### Crystals with the half-Heusler structure compared by band gap and lattice parameter a

Each row of the table belongs to one of 7 crystals with the half-Heusler structure and gives band gap and lattice parameter a, calculated with SCAN in VASP 6.6.1.

| crystal | band gap (eV) | a (Å) |
|---|---|---|
| MgAuSn | 0.0 | 6.3722 |
| LiZnN | 1.0 | 4.8623 |
| LiInSn | 0.0 | 6.6832 |
| YRuBi | 0.0 | 6.6025 |
| LiMgSn | 0.0 | 6.3803 |
| LiMgN | 3.0 | 4.9466 |
| InNiBi | 0.0 | 6.3529 |

A tendency is clear: where the lattice parameter a is larger, the band gap is mostly smaller. Against the trend, the band gap of LiMgN (3.0 eV) is larger than that of LiZnN (1.0 eV), even though the lattice parameter a of LiMgN is larger, 4.9466 Å against 4.8623 Å. For the 3 crystals that contain tin, the mean lattice parameter a comes to 6.4786 Å. The other crystals give a mean of 5.6911 Å.